### Volume per atom, density and Debye temperature of crystals that contain oxygen

Calculations with PBEsol, run in CP2K 2026.2, provide the volume per atom, density and Debye temperature of the 8 crystals that contain oxygen listed below.

```
crystal           structure  volume per atom (Å³)  density (g/cm³)  elastic Debye temperature (K)
W2S3O3                 C2/m                  20.4            5.214                          303.0
RbIO3                   R3m                  18.1            4.782                          260.1
PdPb2O3                Immm                  16.0            9.838                          238.9
WO3                  P6/mmm                  14.8            6.494                          578.9
BaSnO3     cubic perovskite                  14.7            6.865                          491.9
Sr2TiPbO6            P4/mmm                  13.8            6.314                          493.4
CaSnO3                  R-3                  13.8            4.978                          468.0
Si2GeSnO8              Immm                   9.5            5.450                          757.8
```

Among the crystals in the table, Si2GeSnO8 has the highest Debye temperature, at 757.8 K, while PdPb2O3 has the lowest, at 238.9 K. A higher Debye temperature is usually accompanied by a smaller volume per atom in this table. An exception is WO3 compared with CaSnO3. Its Debye temperature is higher: 578.9 K versus 468.0 K. Its volume per atom is larger: 14.8 Å³ versus 13.8 Å³. For the 3 crystals that contain tin, the Debye temperature averages 572.6 K. The other crystals have a mean value of 374.9 K.